I ran r2SCAN calculations in the unnamed code for 15 films that contain molybdenum and collected their mean nearest-neighbour distance and work function in the table below.

| crystal | crystal structure | film | mean nearest-neighbour distance (Å) | work function (eV) |
|---|---|---|---|---|
| MoPb2(0001) | P6_222 | 10.1 Å | 2.84 | 4.157 |
| TiTa4Mo5(110) | P4/mmm | 6.8 Å | 2.74 | 4.745 |
| CoRe2Mo(10-10) | – | 9 Å, Mo at the surface | 2.60 | 4.159 |
| Ru3Mo(0001) | P6_3/mmc | 10.7 Å | 2.59 | 4.612 |
| WMo(100) | C2/m | 4.4 Å | 2.58 | 4.509 |
| Al3Ru4Mo(100) | I4/mmm | 10.6 Å | 2.56 | 4.880 |
| MoSi2(110) | I4/mmm | 11.3 Å | 2.55 | 4.111 |
| W3MoSi8(010) | Cmmm | 11.8 Å | 2.54 | 4.567 |
| MoAs2(110) | C2/m | 12.1 Å | 2.53 | 4.785 |
| V6Mo(11-20) | R-3 | 11.1 Å | 2.48 | 4.149 |
| Ta2Mo2CN(100) | I-4m2 | 6.5 Å | 2.09 | 4.095 |
| NbMoN2(11-20) | P-6m2 | 4.3 Å | 2.09 | 3.796 |
| TiMo3C2N2(11-20) | P-3m1 | 4.3 Å | 2.04 | 3.861 |
| MoGeO2(11-20) | R-3m | 5.6 Å | 2.03 | 4.292 |
| W2Mo5B14(11-20) | – | 11 Å, W at the surface | 1.94 | 5.267 |

I find the largest mean nearest-neighbour distance for MoPb2(0001), 2.84 Å, and the smallest mean nearest-neighbour distance for W2Mo5B14(11-20), 1.94 Å. Mean nearest-neighbour distance and work function do not appear to be related in any obvious way here.